The shear modulus, entropy at 298 K, mean nearest-neighbour distance and elastic constant C11 of crystals that contain arsenic

Here the calculated shear modulus, entropy at 298 K, mean nearest-neighbour distance and elastic constant C11 are shown for 12 crystals that contain arsenic. The values come from PET-OMAD-S calculations carried out in UPET.

| crystal | shear modulus (GPa) | entropy at 298 K (J/(K·mol of atoms)) | mean nearest-neighbour distance (Å) | C11 (GPa) |
|---|---|---|---|---|
| In4SbAs2P (P-42m) | 24.3 | 39.2 | 2.623 | 74 |
| Mg3As2 (P-3m1) | 24.5 | 31.8 | 2.663 | 97 |
| GaAl3As4 (R3m) | 36.3 | 29.4 | 2.456 | 123 |
| GaAl3As4 (P-4m2) | 36.5 | 29.6 | 2.458 | 123 |
| GaAl3As4 (I-42m) | 36.7 | 29.8 | 2.458 | 99 |
| Al2AsP (P3m1) | 37.8 | 25.2 | 2.395 | 130 |
| Al4AsP3 (P-4m2) | 40.8 | 23.2 | 2.384 | 142 |
| Ga2AsP (I-42d) | 41.5 | 30.5 | 2.381 | 108 |
| Ga3As2N (I-4m2) | 46.0 | 29.1 | 2.240 | 165 |
| AlBAs2 (R3m) | 49.5 | 22.9 | 2.179 | 143 |
| ZrCoAs (half-Heusler) | 79.9 | 28.4 | 2.503 | 264 |
| NbFeAs (half-Heusler) | 80.8 | 26.7 | 2.446 | 295 |

The two ends of the entropy at 298 K column are In4SbAs2P, whose value of 39.2 J/(K·mol of atoms) is the highest, and AlBAs2, whose value of 22.9 J/(K·mol of atoms) is the lowest. As a general tendency, the elastic constant C11 and the entropy at 298 K move in opposite directions: crystals whose elastic constant C11 is higher usually have a lower entropy at 298 K. Al2AsP and Ga3As2N are one counterexample. The elastic constant C11 of Ga3As2N (165 GPa) is higher than that of Al2AsP (130 GPa), but the entropy at 298 K of Ga3As2N (29.1 J/(K·mol of atoms)) is higher than that of Al2AsP (25.2 J/(K·mol of atoms)). ZrCoAs and Al4AsP3 also depart from the tendency: the elastic constant C11 is higher for ZrCoAs (264 GPa) than for Al4AsP3 (142 GPa), whereas the entropy at 298 K is higher for ZrCoAs (28.4 J/(K·mol of atoms)) than for Al4AsP3 (23.2 J/(K·mol of atoms)). Among the crystals, 6 contain aluminium. Their mean entropy at 298 K is 26.7 J/(K·mol of atoms), compared with 30.9 J/(K·mol of atoms) for the remaining ones.